Table of minimum direct gaps for crystals of two elements

I calculated minimum direct gaps for 14 crystals of two elements with PBE+D3(BJ), using GPAW 26.7.0. The results are collected in the table below. The geometries had been relaxed with PBE before I ran these calculations. Unlike the other values, the mean atomic mass follows from the formula alone.

| crystal | minimum direct gap (eV) | mean atomic mass (u) |
|---|---|---|
| NaS (P-62m) | 1.7 | 28 |
| Si3N4 (P6_3/m) | 4.5 | 20 |
| Al2O3 (Pnnm) | 3.3 | 20 |
| Al2O3 (C2/m) | 4.8 | 20 |
| SiC (zinc blende) | 4.5 | 20 |
| BeS (zinc blende) | 5.7 | 21 |
| GaP (wurtzite) | 1.3 | 50 |
| CuP2 (P2_1/c) | 0.9 | 42 |
| LiH (rock salt) | 2.9 | 4 |
| SnO2 (I4/m) | 1.9 | 50 |
| Cu2O (Pn-3m) | 0.5 | 48 |
| SnO2 (C222_1) | 2.1 | 50 |
| AlSb (zinc blende) | 1.3 | 74 |
| Ge3N4 (P31c) | 2.0 | 39 |

The largest minimum direct gap in the table belongs to BeS (5.7 eV), the smallest to Cu2O (0.5 eV). In most cases a higher mean atomic mass goes along with a smaller minimum direct gap. An exception is BeS: its mean atomic mass (21 u) is higher than that of LiH (4 u), yet its minimum direct gap (5.7 eV) is larger than that of LiH (2.9 eV).